Mean nearest-neighbour distance, formation energy and density in crystals that contain silicon

Calculated with MACE-MPA-0+D3(BJ) in MACE 0.3.16: mean nearest-neighbour distance, formation energy and density of 11 crystals that contain silicon. Mean atomic masses come from the formulas, not from the calculations. Such calculations leave open whether all of these crystals can be made. Some of them exist only on paper.

\begin{tabular}{lrrrrr}
\hline
crystal & structure & mean nearest-neighbour distance (Å) & formation energy (eV/atom) & density (g/cm³) & mean atomic mass (u) \\
\hline
ZnAg2SiS4 & Pc & 2.2492 & -0.5622 & 4.419 & 55 \\
Hf3Si3N8 & Pm & 1.8112 & -1.2914 & 6.603 & 52 \\
Hf2SiGeO8 & I-4m2 & 1.7638 & -3.1324 & 7.185 & 49 \\
HfSiGeSnO8 & Pm & 1.9092 & -2.5183 & 6.913 & 44 \\
SiGe2PbO8 & Cmmm & 1.8804 & -1.8387 & 6.896 & 42 \\
SiGeS4 & Pbcm & 2.1944 & -0.5577 & 2.577 & 38 \\
SnSiO4 & I4\_1/amd & 1.7151 & -2.3327 & 5.405 & 35 \\
Ca3SiO & Imma & 2.4925 & -1.6328 & 2.631 & 33 \\
Al2InSi3C3N3 & P31m & 1.8614 & -0.6625 & 4.162 & 28 \\
Si3GeO8 & P3 & 1.6306 & -2.6705 & 2.429 & 24 \\
TiSi3O8 & P-6m2 & 1.6306 & -2.9463 & 1.913 & 22 \\
\hline
\end{tabular}

Mostly, the formation energy is higher in crystals whose mean nearest-neighbour distance is larger. Against the trend, HfSiGeSnO8 has a larger mean nearest-neighbour distance than Hf3Si3N8, 1.9092 Å against 1.8112 Å, and a formation energy that is lower, -2.5183 eV/atom against -1.2914 eV/atom.